Crystals that contain cobalt and their bulk modulus and density

This page gathers bulk modulus and density for 14 crystals that contain cobalt. None of these numbers are measured. They come from PET-OMat-S calculations run in UPET.

| crystal | structure | bulk modulus (GPa) | density (g/cm³) |
|---|---|---|---|
| SrCoF6 | R-3m | 50 | 4.2 |
| CoF2 | rutile | 97 | 4.4 |
| Na2FeCoAs2 | P-4m2 | 44 | 4.8 |
| Co2IrRuSi8 | R3m | 154 | 6.2 |
| Li3CoNi5Ge3 | Imm2 | 134 | 7.2 |
| InFe2Co4Si | R-3m | 181 | 8.3 |
| Co3NiCu | Imm2 | 182 | 9.0 |
| FeCo2Sn | Heusler | 155 | 9.0 |
| CoNiPt2Si4 | Pm | 178 | 9.4 |
| LaYCo4Au4As4 | Pm | 93 | 10.5 |
| CoRu3Mo3 | R3m | 246 | 10.8 |
| TaCo4Ni2Mo | Amm2 | 228 | 11.1 |
| Co2NiPt | Pmmm | 180 | 12.6 |
| Co2NiPt | P4/mmm | 182 | 12.7 |

Among these crystals, CoRu3Mo3 has the highest bulk modulus (246 GPa) and Na2FeCoAs2 the lowest (44 GPa). Crystals with a higher bulk modulus tend to have a higher density as well, though not in every case. The tendency does not hold for InFe2Co4Si and LaYCo4Au4As4. The bulk modulus of InFe2Co4Si is 181 GPa and that of LaYCo4Au4As4 is 93 GPa, but the density of InFe2Co4Si (8.3 g/cm³) is lower than that of LaYCo4Au4As4 (10.5 g/cm³). Averaged over the 6 crystals that contain nickel, the bulk modulus is 181 GPa, compared with 128 GPa for the rest.